### Worked example: band gap and formation energy of crystals of space group P6_3/mmc that contain rhenium

Consider 13 crystals of space group P6_3/mmc that contain rhenium. For each of them, band gap and formation energy were calculated with PBEsol, using GPAW, and the results are collected in the table.

| crystal | band gap (eV) | formation energy (eV/atom) |
|---|---|---|
| SrReH9 | 3.4 | -0.323 |
| CaReH9 | 3.0 | -0.281 |
| Mg3ReH7 | 2.6 | -0.301 |
| Ca3ReH7 | 1.3 | -0.517 |
| Sr3ReH7 | 0.8 | -0.466 |
| Ba3ReH7 | 0.3 | -0.402 |
| HfRe2 | 0.0 | -0.372 |
| ZrRe2 | 0.0 | -0.350 |
| ReB2 | 0.0 | -0.462 |
| Ru3Re | 0.0 | -0.085 |
| ReC2 | 0.0 | 1.328 |
| ScReC2 | 0.0 | -0.438 |
| BaReO3 | 0.0 | -1.982 |

Plotted against each other, band gap and formation energy would show no clear trend in this table.